The minimum direct gaps of 13 crystals that contain germanium are listed below. They were computed with PySCF, using B3PW91. All structures had first been relaxed with PBEsol. The column with the mean atomic mass is not a computed result. It is derived from the formula.

| crystal | structure | minimum direct gap (eV) | mean atomic mass (u) |
|---|---|---|---|
| SiGe7 | P3m1 | 1.0 | 67 |
| Si3Ge3SnC | Cm | 1.0 | 54 |
| SiGe3 | P3m1 | 1.1 | 61 |
| SiGe3 | P-6m2 | 1.4 | 61 |
| SiGe3 | P-4m2 | 1.5 | 61 |
| Si3Ge4Sn | P-43m | 1.5 | 62 |
| Si3Ge5 | P-43m | 1.5 | 56 |
| SiGe | Pmma | 1.6 | 50 |
| Si3Ge5 | R3m | 1.7 | 56 |
| SiGe2 | C2/m | 2.1 | 58 |
| Si3Ge | R3m | 2.2 | 39 |
| Si2Ge | P-3m1 | 2.3 | 43 |
| GeO2 | rutile | 3.5 | 35 |

Crystals with a larger minimum direct gap mostly have a lower mean atomic mass. There are exceptions. Compare SiGe3 (P-4m2) with Si3Ge3SnC. The minimum direct gap is larger for SiGe3 (P-4m2) (1.5 eV) than for Si3Ge3SnC (1.0 eV). Still, the mean atomic mass of SiGe3 (P-4m2) is higher, at 61 u against 54 u.